Table of minimum direct gaps for crystals that contain phosphorus

Calculated values of the minimum direct gaps for 12 crystals that contain phosphorus are collected in the table. The calculations used RPBE+D3 in GPAW. Structures were not relaxed with the method used here but earlier, with PBEsol. The mean atomic mass is not a result of the calculations. It follows directly from the formula.

| crystal | minimum direct gap (eV) | mean atomic mass (u) |
|---|---|---|
| In2AsP (Pm) | 0.244 | 84 |
| GaIn2P3 (Imm2) | 1.037 | 65 |
| AlGa3As3P (Pm) | 1.069 | 61 |
| Ga2AsP (Pm) | 1.218 | 61 |
| Al2SbP (P3m1) | 0.372 | 52 |
| GaP (wurtzite) | 1.547 | 50 |
| Al2GaInP4 (Amm2) | 1.496 | 45 |
| AlGa2P3 (I-4m2) | 1.887 | 43 |
| Al2AsP (Pm) | 1.466 | 40 |
| Al2GaP3 (Imm2) | 2.003 | 36 |
| BP (wurtzite) | 2.816 | 21 |
| Ca2MgP2H4O10 (P-1) | 6.066 | 17 |

A higher mean atomic mass mostly goes with a smaller minimum direct gap in this table. Against this tendency, GaP has a higher mean atomic mass than Al2AsP (50 u against 40 u) and still a larger minimum direct gap (1.547 eV against 1.466 eV). Of all the crystals listed, Ca2MgP2H4O10 has the largest minimum direct gap (6.066 eV) and In2AsP the smallest (0.244 eV).